Calculated minimum direct gaps for crystals of two elements

For 11 crystals of two elements, the minimum direct gaps were calculated with GLLB-SC, using GPAW. The results are given in the following table. Structural relaxation had been carried out earlier with r2SCAN, not with the method of these calculations. The column for mean atomic mass is obtained from the formula of each crystal and not from the calculations.

```
crystal  structure  mean atomic mass (u)  minimum direct gap (eV)
Si2Ge         P3m1                  42.9                     1.74
GeO2        P6_222                  34.9                     6.25
BaTe     rock salt                 132.5                     3.64
NaCl     rock salt                  29.2                     9.54
HgTe        P3_121                 164.1                     1.33
BaS      NiAs type                  84.7                     4.95
Ga2Se3      I4_1md                  75.3                     3.05
LiCl     rock salt                  21.2                    10.53
Si5Ge3          Cm                  44.8                     0.85
GaN      NiAs type                  41.9                     2.66
ZrO2        Pca2_1                  41.1                     7.16
```

A higher mean atomic mass mostly goes together with a smaller minimum direct gap in this table. BaTe and Si2Ge do not follow the tendency. The mean atomic mass is 132.5 u for BaTe and 42.9 u for Si2Ge, so higher for BaTe, while the minimum direct gap of BaTe (3.64 eV) is larger than that of Si2Ge (1.74 eV). The mean atomic mass of GaN is 41.9 u and that of ZrO2 is 41.1 u, almost equal. Their minimum direct gap, however, differs clearly: 2.66 eV against 7.16 eV.